Computed formation energy, minimum optical phonon frequency, mean nearest-neighbour distance and maximum zone-centre phonon frequency without LO shift of crystals that contain nitrogen

The formation energy, minimum optical phonon frequency, mean nearest-neighbour distance and maximum zone-centre phonon frequency without LO shift shown here were obtained from SevenNet-l3i5 calculations in SevenNet for 8 crystals that contain nitrogen.

```
crystal    structure  formation energy (eV/atom)  min. optical phonon at Γ (cm⁻¹)  mean nearest-neighbour distance (Å)  max. phonon at Γ, no LO shift (cm⁻¹)
Ti3MoN2         Imm2                     −1.1121                           137.36                                2.059                                   598
Sc2AlInN4       P2/m                     −1.0982                            90.79                                2.192                                   676
Zr3Ge3N8          C2                     −0.6577                            75.02                                1.908                                   822
KNaZrN2        P-4m2                     −0.4245                            73.43                                2.363                                   519
AlIn2B3N6       P31m                     −0.1986                          −353.36                                1.689                                  1091
VNi3N          Pm-3m                      0.0317                          −123.69                                2.018                                   376
Cu4NCl         P-43m                      0.2980                           −37.65                                1.907                                   492
Cu2NCl          P4_2                      0.3120                           −48.95                                1.896                                   780
```

The highest minimum optical phonon frequency in the table was found for Ti3MoN2, at 137.36 cm⁻¹, while the lowest minimum optical phonon frequency was that of AlIn2B3N6, at −353.36 cm⁻¹. I found that a higher formation energy usually went together with a lower minimum optical phonon frequency. Cu4NCl and AlIn2B3N6 went against this. With 0.2980 eV/atom, Cu4NCl had a higher formation energy than AlIn2B3N6, which had −0.1986 eV/atom. Even so, the minimum optical phonon frequency of Cu4NCl, −37.65 cm⁻¹, was higher than that of AlIn2B3N6, −353.36 cm⁻¹. Some frequencies in the phonon table were listed as negative. These were imaginary frequencies, and they showed that the structure was not stable in the form we calculated. Whether each of these crystals can be made was not shown by these calculations, and a few of them exist only on paper.